Listed below are 12 crystals that contain tellurium and their volume per atom, formation energy, band gap and refractive index, each computed in the unnamed plane-wave code with PBEsol.

| crystal | volume per atom (Å³) | formation energy (eV/atom) | band gap (eV) | long-wavelength refractive index |
|---|---|---|---|---|
| Ca2MgTe3 (Cc) | 39.5 | -1.1592 | 2.746 | 2.2 |
| MgCdTe2 (Cm) | 33.7 | -0.6015 | 1.453 | 2.6 |
| Mg3CdTe4 (Pm) | 33.6 | -0.7130 | 1.794 | 2.5 |
| MgZnTe2 (P-4m2) | 30.6 | -0.5923 | 1.532 | 2.7 |
| Mg2TeSe (I-42d) | 29.5 | -1.0111 | 2.254 | 2.3 |
| MgZnAlCuTe4 (I-4) | 28.6 | -0.4372 | 1.325 | 2.9 |
| MgGa2Te2Se2 (C2) | 28.2 | -0.5903 | 1.455 | 2.9 |
| Mg4TeS3 (Pm) | 24.8 | -1.2551 | 1.978 | 2.2 |
| Li2YSbTeSe3 (Pm) | 23.7 | -1.0840 | 0.861 | 3.3 |
| Mg6TeSe5 (C2/m) | 21.2 | -1.1750 | 1.361 | 2.7 |
| K3NaTe2O8 (P-3m1) | 17.5 | -1.3999 | 2.566 | 1.7 |
| SrTe2O6 (Cmcm) | 14.1 | -1.5462 | 1.946 | 2.2 |

When the crystals are compared in pairs, the one with the higher refractive index usually has the smaller band gap. Compare Mg2TeSe and SrTe2O6: the refractive index is higher for Mg2TeSe (2.3 against 2.2), whereas the band gap of Mg2TeSe is larger (2.254 eV against 1.946 eV). This does not follow the tendency. MgGa2Te2Se2 and Mg6TeSe5 likewise depart from the tendency. The refractive index of MgGa2Te2Se2 is higher (2.9 versus 2.7), but its band gap of 1.455 eV is larger than the 1.361 eV obtained for Mg6TeSe5. For the subset of 4 crystals that contain selenium, the average refractive index amounts to 2.8, whereas the other crystals average 2.4. Of the crystals listed, Li2YSbTeSe3 has the highest refractive index, 3.3, and K3NaTe2O8 has the lowest refractive index, 1.7.

Band gaps calculated with PBEsol are usually smaller than measured ones.